## Mean nearest-neighbour distance and density of crystals that contain zirconium

The table gives calculated mean nearest-neighbour distance and density for 17 crystals that contain zirconium. The calculations were done in LAMMPS at the rigid-ion Morse level. Only the mean atomic mass is not a calculated result here. It follows from the formula alone.

```
crystal,structure,mean nearest-neighbour distance (Å),mean atomic mass (u),density (g/cm³)
BaZrSi3O9,P-6c2,1.7153,32.6,3.7
ZrSiO4,I4_1/a,1.7253,30.6,5.1
ZrSiO4,P321,1.7738,30.6,2.4
ZrTi2O6,C222,1.8038,31.4,2.4
ZrSi2GeO8,P-1,1.8181,29.0,5.0
ZrGe3O8,C222,1.8577,36.4,5.4
Zr2GeSnO8,I-42m,1.9466,41.8,6.3
ZrTiZn2O6,R3,1.9812,36.6,5.5
Mg2ZrO4,Imma,2.0574,29.1,4.0
ZrSnO4,Cmmm,2.0581,45.7,6.1
Sr2ZrGeO6,Fm-3m,2.1038,43.5,5.7
Zr3GeO8,R-3m,2.1135,39.5,6.2
Sr2ZrSnO6,P4/mcc,2.1777,48.1,5.8
Zr3TiO8,Pm-3m,2.1782,37.5,5.8
Ba2ZrTiO6,Fm-3m,2.1796,51.0,6.2
Ba4Zr3TiO12,Im-3m,2.2231,53.1,6.2
Ba2ZrSnO6,I4/m,2.2399,58.1,6.7
```

Looking at the mean nearest-neighbour distance, the two ends are Ba2ZrSnO6 (2.2399 Å) and BaZrSi3O9 (1.7153 Å). Most of the time, the crystals whose mean nearest-neighbour distance is larger are also the ones whose mean atomic mass is higher. This does not hold for ZrSi2GeO8 and BaZrSi3O9, though: the mean nearest-neighbour distance of ZrSi2GeO8 is larger (1.8181 Å compared with 1.7153 Å), yet its mean atomic mass is lower than that of BaZrSi3O9 (29.0 u compared with 32.6 u). Likewise, for Zr3TiO8 and ZrSnO4 the mean nearest-neighbour distance is larger for Zr3TiO8 (2.1782 Å against 2.0581 Å), but the mean atomic mass does not go along with it: 37.5 u for Zr3TiO8 is lower than 45.7 u for ZrSnO4. The mean nearest-neighbour distance is almost the same for Zr3TiO8 (2.1782 Å) and Ba2ZrTiO6 (2.1796 Å), while the mean atomic mass differs clearly: 37.5 u against 51.0 u. These results do not tell us if all the crystals can be made in practice. Some of them have only been described on paper.